Crystals of four elements compared by maximum atomic spin moment and formation energy

For 18 crystals of four elements, the table gives maximum atomic spin moment and formation energy. The values come from PBE+U calculations that I run in VASP. Unlike the other columns, the mean atomic mass follows directly from the formula.

```
crystal	structure	mean atomic mass (u)	max. spin moment of an atom (μB)	formation energy (eV/atom)
RbNb2CoO7	P2/c	40.2	0.00	-2.50
BaMg2V2O8	R-3	32.0	0.00	-2.88
CsV2InO7	P2/c	42.0	0.00	-2.27
Sr5LiV4O15	R-3m	35.6	0.59	-2.87
Rb3K3NiO4	P6_3mc	45.1	1.77	-1.22
Al6Co2B4O17	Cm	20.5	2.70	-2.97
Y2Al2Co2O9	Pbam	32.9	2.92	-2.79
CaMnNiO4	Pmmn	31.1	3.11	-2.12
NaTl2CoF6	P-1	60.5	3.25	-2.36
Na2La2Mn3O10	I4/mmm	38.2	3.25	-2.47
FeNi7Ge4O16	P-1	36.2	3.74	-1.67
VMn6HgO12	P-1	38.7	3.98	-1.89
Mn2MoBiO8	C2/m	45.2	4.10	-1.79
Ca4VFeO8	Cmmm	28.2	4.26	-2.84
NaTa4Fe5O18	Cm	46.9	4.26	-2.46
Li6Fe5CoO12	C2/m	23.8	4.28	-1.89
SrFe2SiO6	C2	32.3	4.31	-2.55
KTiMnF7	Cmcm	27.5	4.67	-3.41
```

The mean atomic mass hardly separates BaMg2V2O8 (32.0 u) from SrFe2SiO6 (32.3 u), while the maximum atomic spin moment does: 0.00 μB for BaMg2V2O8, 4.31 μB for SrFe2SiO6. The mean atomic mass tells you little about the maximum atomic spin moment here. The two show no clear link in this table.